Mean nearest-neighbour distance, elastic constant C44 and Young's modulus of crystals of three elements from calculation

The table below lists the mean nearest-neighbour distance, elastic constant C44 and Young's modulus of 16 crystals of three elements, all of which were calculated with SevenNet-0 in SevenNet.

```
crystal	mean nearest-neighbour distance (Å)	C44 (GPa)	Young's modulus (GPa)
V3AlO6 (R3)	1.95	40	115.2
Si2Ge3Sn3 (P3m1)	2.56	12	38.3
NbAl4C4 (P-3m1)	2.03	84	224.1
CeNiAs (P6_3/mmc)	2.61	34	74.1
K2PtC2 (P-3m1)	2.12	5	36.1
ScAuO2 (R-3m)	2.09	13	89.3
Zn2SeS (P3m1)	2.39	22	67.4
Mn2CuO3 (I4/mmm)	2.17	42	92.2
AlInO3 (R3c)	1.95	72	209.0
AlAuO2 (R-3m)	1.99	26	155.2
VMn2Sn (Heusler)	2.61	75	164.4
Zr2GeO6 (P-3m1)	2.09	151	206.0
ZrWN (P3m1)	2.22	69	184.1
Mg4ZnO5 (R-3m)	2.13	70	203.6
LuAlO3 (R3m)	1.94	116	213.7
Co2NiAg (P4mm)	2.47	74	103.0
```

A general tendency emerges from the data, in that a higher elastic constant C44 is usually found in crystals with a higher Young's modulus. One pair that departs from this trend is AlAuO2 and Mn2CuO3. Although the Young's modulus of AlAuO2 is higher (155.2 GPa compared with 92.2 GPa), its elastic constant C44 of 26 GPa is lower than the 42 GPa found for Mn2CuO3. In the results for ZrWN and Co2NiAg, the expected ordering is broken once more, as the elastic constant C44 of ZrWN, 69 GPa, is lower than the 74 GPa of Co2NiAg, even though ZrWN has the higher Young's modulus, with 184.1 GPa compared with 103.0 GPa. At the upper end of the elastic constant C44 values stands Zr2GeO6 with 151 GPa, and at the lower end stands K2PtC2 with 5 GPa. Although the Young's modulus is almost identical for Zr2GeO6 (206.0 GPa) and Mg4ZnO5 (203.6 GPa), their elastic constant C44 differs markedly, at 151 GPa against 70 GPa.